For 7 crystals that contain selenium I calculated the elastic constant C33, elastic constant C44, Poisson's ratio and elastic constant C11 with PET-OMat-S, running the calculations in UPET 0.3.1. The results are in the table that follows.

\begin{tabular}{lrrrr}
\hline
crystal & C33 (GPa) & C44 (GPa) & Poisson's ratio & C11 (GPa) \\
\hline
Mg5TeSe2S2 (I-4m2) & 52.7 & 21.5 & 0.3466 & 72 \\
Mg2HgSe2S (I-4m2) & 54.8 & 23.8 & 0.3404 & 75 \\
Cd7HgSe8 (P3m1) & 73.8 & 13.8 & 0.3423 & 67 \\
Zn3CdSe4 (P-4m2) & 74.1 & 32.1 & 0.3041 & 90 \\
Ge2SeS (R-3m) & 82.9 & 50.8 & 0.2536 & 102 \\
GePb3Se4 (P4/mmm) & 114.8 & 13.3 & 0.2887 & 81 \\
Sc5As4Se (I4/m) & 192.7 & 39.1 & 0.2393 & 175 \\
\hline
\end{tabular}

- Of all the crystals here, Mg5TeSe2S2 has the highest Poisson's ratio (0.3466), while Sc5As4Se has the lowest (0.2393).
- As a tendency, the Poisson's ratio falls as the elastic constant C11 rises in this table.
- The tendency does not hold for Mg5TeSe2S2 and Cd7HgSe8. The elastic constant C11 of Mg5TeSe2S2 is 72 GPa and that of Cd7HgSe8 is 67 GPa, but the Poisson's ratio of Mg5TeSe2S2, 0.3466, is higher than the 0.3423 of Cd7HgSe8.